**Densities of states near the Fermi level of crystals of three elements**

I ran LDA calculations in PySCF for 9 crystals of three elements. The table gives their densities of states near the Fermi level. The structures were not relaxed with the method used here. That step was done with PBE+D3(BJ). The mean atomic mass is not a result of the calculations. It follows from the formula.

```json
[
  {"crystal": "NbTeSe", "structure": "P-3m1", "DOS within 0.2 eV of the Fermi level (states/eV per atom)": 1.0, "mean atomic mass (u)": 100},
  {"crystal": "ReSeS", "structure": "P-3m1", "DOS within 0.2 eV of the Fermi level (states/eV per atom)": 0.6, "mean atomic mass (u)": 99},
  {"crystal": "Re2SeS3", "structure": "P3m1", "DOS within 0.2 eV of the Fermi level (states/eV per atom)": 0.7, "mean atomic mass (u)": 91},
  {"crystal": "WPCl", "structure": "P-6m2", "DOS within 0.2 eV of the Fermi level (states/eV per atom)": 0.6, "mean atomic mass (u)": 83},
  {"crystal": "TaMoS4", "structure": "P-6m2", "DOS within 0.2 eV of the Fermi level (states/eV per atom)": 0.4, "mean atomic mass (u)": 68},
  {"crystal": "NbWS4", "structure": "P-6m2", "DOS within 0.2 eV of the Fermi level (states/eV per atom)": 0.4, "mean atomic mass (u)": 67},
  {"crystal": "VSeS", "structure": "P-6m2", "DOS within 0.2 eV of the Fermi level (states/eV per atom)": 0.8, "mean atomic mass (u)": 54},
  {"crystal": "ZnSnN2", "structure": "P-6m2", "DOS within 0.2 eV of the Fermi level (states/eV per atom)": 0.3, "mean atomic mass (u)": 53},
  {"crystal": "ZnGeN2", "structure": "P-6m2", "DOS within 0.2 eV of the Fermi level (states/eV per atom)": 0.3, "mean atomic mass (u)": 42}
]
```

The mean atomic mass hardly differs between VSeS and ZnSnN2 (54 u and 53 u). The density of states near the Fermi level does: 0.8 states/eV per atom for VSeS, 0.3 states/eV per atom for ZnSnN2. Crystals with a higher mean atomic mass mostly have a higher density of states near the Fermi level as well. It is a tendency, not a strict rule. Against this, ReSeS has a higher mean atomic mass than VSeS (99 u against 54 u). Its density of states near the Fermi level, 0.6 states/eV per atom, is lower than that of VSeS, 0.8 states/eV per atom. 4 crystals in the table contain selenium. Their mean density of states near the Fermi level is 0.8 states/eV per atom, against 0.4 states/eV per atom for the others.